For 14 crystals that contain vanadium the net spin moment per atom, degree of spin polarisation near the Fermi level and volume per atom were computed with r2SCAN+rVV10, using VASP, and the results are listed below.

```
crystal            net moment per atom (μB)  degree of spin polarisation (%)  volume per atom (Å³)
VSnS4 (C2/m)                          0.167                               88                20.669
VPt2Se6 (C2/m)                        0.176                               46                20.965
VPtS4 (P2/m)                          0.177                               67                18.375
ZrVSe4 (P2/m)                         0.187                               65                22.972
TiV2S6 (P-31m)                        0.230                               87                18.069
VS2 (P6_3/mmc)                        0.325                               57                17.720
VPt3 (Cu3Au type)                     0.328                               64                14.742
NbVO4 (I-4m2)                         0.328                               84                12.279
VO2 (fluorite)                        0.333                              100                 8.715
VSi3 (Pm-3n)                          0.341                               65                13.143
VTe2 (CdI2 type)                      0.424                               74                25.983
VGe3 (Pm-3n)                          0.491                                8                16.254
VMoP2I2 (P-6m2)                       0.500                               98                24.597
VPb3 (Pm-3n)                          0.842                                7                26.462
```

The volume per atom does not say much about the degree of spin polarisation near the Fermi level here. The two do not follow any clear pattern. VPb3 has the largest volume per atom, at 26.462 Å³, while VO2 has the smallest, at 8.715 Å³.